**Overview of transverse speed of sound, longitudinal speed of sound, maximum zone-centre phonon frequency without LO shift and Poisson's ratio in crystals of space group Pmm2**

The table below lists the transverse speed of sound, longitudinal speed of sound, maximum zone-centre phonon frequency without LO shift and Poisson's ratio of 17 crystals of space group Pmm2, all calculated with PET-OMat-S in UPET.

| crystal | transverse speed of sound (km/s) | longitudinal speed of sound (km/s) | max. phonon at Γ, no LO shift (cm⁻¹) | Poisson's ratio |
|---|---|---|---|---|
| Cu4Ag3Rh | 1.88 | 4.2 | 212.8 | 0.373 |
| NiPd2Pt | 2.02 | 4.4 | 215.1 | 0.365 |
| Cu2AgPt | 1.89 | 4.0 | 219.5 | 0.357 |
| CoCu5AgPt | 2.07 | 4.4 | 234.0 | 0.357 |
| Cu2AgIr | 2.01 | 4.2 | 222.9 | 0.350 |
| CoCu3 | 2.53 | 5.1 | 259.8 | 0.335 |
| Al4Ni2IrRu | 2.88 | 5.7 | 372.4 | 0.332 |
| AgIrW2 | 2.41 | 4.7 | 217.4 | 0.324 |
| MnCoPdPt5 | 2.08 | 4.0 | 205.6 | 0.319 |
| MnFe2Pd7Pt2 | 2.32 | 4.5 | 207.4 | 0.316 |
| AlInBiAs | 1.92 | 3.5 | 293.4 | 0.293 |
| Fe3Co4Ni5 | 3.19 | 5.8 | 276.3 | 0.285 |
| MnFeNi4Pt2 | 2.74 | 5.0 | 260.4 | 0.283 |
| YScIn2N4 | 3.61 | 6.4 | 554.5 | 0.268 |
| Mn4Fe3CoPt4 | 2.61 | 4.6 | 254.7 | 0.263 |
| Al4SbAs3 | 3.12 | 5.4 | 364.6 | 0.254 |
| Ga6Sb5P | 2.41 | 4.1 | 319.4 | 0.237 |

At the upper end of the longitudinal speed of sound range is YScIn2N4, with 6.4 km/s. At the lower end is AlInBiAs, with 3.5 km/s. There is a general trend in the table for the longitudinal speed of sound to be higher where the transverse speed of sound is higher. The trend does not hold for Ga6Sb5P and NiPd2Pt. Ga6Sb5P has a higher transverse speed of sound than NiPd2Pt (2.41 km/s and 2.02 km/s). Its longitudinal speed of sound of 4.1 km/s is still lower than the 4.4 km/s of NiPd2Pt. MnCoPdPt5 and Cu4Ag3Rh form another exception. The transverse speed of sound of MnCoPdPt5 is 2.08 km/s and that of Cu4Ag3Rh is 1.88 km/s, so MnCoPdPt5 has the higher transverse speed of sound of the two. Its longitudinal speed of sound, however, is lower: 4.0 km/s for MnCoPdPt5 against 4.2 km/s for Cu4Ag3Rh. Grouping the rows helps here: the crystals that contain nickel, 4 in all, have a mean longitudinal speed of sound of 5.2 km/s, and the others have a mean of 4.5 km/s.